All 14 films with (100) faces in the table were calculated in GPAW with PBEsol, and the surface energy and work function given are the resulting values.

```
crystal         crystal structure    film  surface energy (J/m²)  work function (eV)
MnFeB2(100)                Pmn2_1   4.4 Å                  3.532                 4.9
TiCoSi(100)                  Pnma  12.1 Å                  2.963                 4.9
Ta3Ga2(100)                P4/mbm  13.7 Å                  2.922                 4.4
ZrHfN2(100)                  Pmmn   9.4 Å                  2.853                 3.8
TaNb(100)                    Cmmm   4.9 Å                  2.613                 3.7
HfCoNiSi2(100)              I-4m2   3.7 Å                  2.377                 4.4
ZrTi(100)                    Pmmn  10.7 Å                  1.816                 3.2
TiTaSi4(100)                 C2/m   6.8 Å                  1.717                 4.4
AlCu(100)                    C2/m   5.9 Å                  1.621                 4.3
CoNi2Si6(100)                Immm   7.6 Å                  1.620                 5.0
TiNiGe2(100)               Pmn2_1   7.7 Å                  1.307                 4.4
SrMnCuAs2(100)              I-4m2   6.0 Å                  1.151                 3.9
PdF2(100)                P4_2/mnm  12.0 Å                  0.442                 6.7
CeYAg2Se4(100)               C2/m  18.5 Å                  0.209                 3.8
```

MnFeB2(100) has the highest surface energy in the table, at 3.532 J/m², while CeYAg2Se4(100) has the lowest surface energy, at 0.209 J/m². The table shows no clear relationship between the work function and the surface energy.